### Calculated values of formation energy, bulk modulus, shear modulus and Debye temperature, crystals of four elements

The following 8 crystals of four elements were calculated with PET-OMat-S+D3(BJ) in UPET. The table gives their formation energy, bulk modulus, shear modulus and Debye temperature.

```
crystal      structure  formation energy (eV/atom)  bulk modulus (GPa)  shear modulus (GPa)  elastic Debye temperature (K)
Al2GaP2N         I-4m2                      -0.627                 106                 61.3                          554.4
Y3Al3Sb2N8          Pm                      -1.016                 116                 41.9                          393.1
AlGaSbP           Pmm2                      -0.215                  65                 36.2                          333.4
Al2GaSbAs2        P3m1                      -0.229                  62                 34.3                          317.0
AlGa2Sb2As        Imm2                      -0.146                  56                 32.0                          279.5
Mg2SiPbP4          I-4                      -0.243                  65                 28.1                          324.0
Mg2Ge2Sb3As         C2                      -0.037                  45                 18.9                          221.6
Bi3SbTe5Se          Cm                      -0.219                  36                 18.1                          161.5
```

The largest and smallest values of formation energy are found for Mg2Ge2Sb3As (-0.037 eV/atom) and Y3Al3Sb2N8 (-1.016 eV/atom) respectively. There is an inverse tendency: where the formation energy is higher, the bulk modulus is usually lower.

One exception is AlGa2Sb2As compared with Bi3SbTe5Se. Its formation energy of -0.146 eV/atom exceeds the -0.219 eV/atom of Bi3SbTe5Se, while its bulk modulus of 56 GPa is higher than the 36 GPa of Bi3SbTe5Se. Of the crystals listed, 3 contain arsenic. Their mean formation energy is -0.137 eV/atom, while the others average -0.464 eV/atom.